## Crystals of two elements and their calculated density and volume per atom

For 14 crystals of two elements, the density and volume per atom were obtained from PBE+D3(BJ) calculations carried out in VASP, and the results are compiled below. Unlike the other quantities, the mean atomic mass is fixed by the chemical formula and requires no calculation.

| crystal | structure | density (g/cm³) | mean atomic mass (u) | volume per atom (Å³) |
|---|---|---|---|---|
| In3As | P4mm | 7.1 | 104.85 | 24.37 |
| SnSe | I4/mmm | 6.2 | 98.84 | 26.63 |
| GeS | Pnma | 4.1 | 52.34 | 21.35 |
| TiSn | rock salt | 6.6 | 83.29 | 21.08 |
| Be2Al | P6/mmm | 2.4 | 15.00 | 10.51 |
| SnH3 | ReO3 type | 3.3 | 30.43 | 15.21 |
| WS2 | P2_1 | 7.5 | 82.65 | 18.19 |
| In3As | P4/mmm | 7.1 | 104.85 | 24.37 |
| Al2O3 | P-6m2 | 3.3 | 20.39 | 10.31 |
| TiB4 | P6/mmm | 3.9 | 18.22 | 7.83 |
| NaI | I4_1/amd | 3.6 | 74.95 | 34.89 |
| WS2 | C2/m | 7.9 | 82.65 | 17.43 |
| CuCl | wurtzite | 4.3 | 49.50 | 19.05 |
| MoTe2 | P2_1/m | 8.0 | 117.05 | 24.23 |

The upper end of the volume per atom range is occupied by NaI (34.89 Å³) and the lower end by TiB4 (7.83 Å³). As a general tendency, crystals whose mean atomic mass is higher also have a larger volume per atom. One counterexample is found in MoTe2, whose mean atomic mass is higher than that of NaI (117.05 u against 74.95 u) while its volume per atom is smaller (24.23 Å³ against 34.89 Å³).